Here are ionisation energy and minimum direct gap for 14 films that contain arsenic. All values come from TPSS calculations run in VASP. Before these calculations, all structures had been relaxed with PBEsol.

```
crystal              crystal structure                    film  ionisation energy (eV)  minimum direct gap (eV)
Al2BSbAs2(100)                    Imm2                   3.9 Å                    5.41                    1.751
Al2GaAs3(100)                    I-4m2                  10.0 Å                    5.24                    1.275
Al3Ga2As3P2(100)                  Imm2                   7.9 Å                    5.33                    1.593
Ga3AlAs4(11-20)                   P3m1                  10.0 Å                    5.20                    1.547
In3As2P(110)                    C222_1                   5.7 Å                    4.71                    1.330
Al5As2P3(11-20)                    R3m                   7.9 Å                    5.65                    1.530
AlGaIn3As5(11-20)                  R3m                   6.3 Å                    5.02                    0.677
Al2Ga4SbAsP4(11-20)                  –  8 Å, As at the surface                    5.17                    1.300
Al3SbAs2(100)                     Imm2                  10.3 Å                    5.21                    0.936
Ga3InSbAs3(010)                     Cm                  10.4 Å                    4.81                    0.813
InAs(110)                  zinc blende                  10.8 Å                    4.85                    0.784
Al3AsP2(010)                      Imm2                  17.6 Å                    5.55                    1.610
Al4Sb3As(010)                       Cm                  10.7 Å                    4.97                    0.897
Ga3In2As4P(100)                  I-4m2                   8.2 Å                    4.91                    1.187
```

Of all crystals in the table, Al5As2P3(11-20) has the highest ionisation energy (5.65 eV) and In3As2P(110) the lowest ionisation energy (4.71 eV). In most cases the crystal with the larger minimum direct gap also has the higher ionisation energy. Compare In3As2P(110) with AlGaIn3As5(11-20): minimum direct gap is 1.330 eV and 0.677 eV, ionisation energy is 4.71 eV and 5.02 eV. So In3As2P(110) has the larger minimum direct gap but the lower ionisation energy. Splitting the table: the 10 crystals that contain aluminium average 5.28 eV in ionisation energy, the rest 4.82 eV.